We start with a table of 9 sheets that contain germanium. Its columns show the band gap and ionisation energy, each calculated with GPAW at the PBE+D3(BJ) level.

| crystal | form | band gap (eV) | ionisation energy (eV) |
|---|---|---|---|
| GePbAs2 | 2 layers | 0.172 | 4.685 |
| GeSnSe2S2 | 3 layers | 0.189 | 5.716 |
| CrGeTe3 | single layer | 0.223 | 4.813 |
| GeP | 3 layers | 0.550 | 4.794 |
| SiGe2P3 | 2 layers | 0.875 | 5.007 |
| SiGeP2 | 2 layers | 0.967 | 5.053 |
| ZnGeBr6 | 2 layers | 1.402 | 6.898 |
| MgGeBr6 | single layer | 1.567 | 7.076 |
| CdGeI4 | single layer | 1.990 | 5.877 |

There is a tendency here: the higher the ionisation energy, the larger the band gap. It does not hold for every pair. Compare GeSnSe2S2 with GeP. Although GeSnSe2S2 has the higher ionisation energy of the two (5.716 eV and 4.794 eV), its band gap of 0.189 eV is smaller than the 0.550 eV of GeP. Of the crystals in the table, CdGeI4 has the largest band gap, at 1.990 eV, and GePbAs2 has the smallest, at 0.172 eV.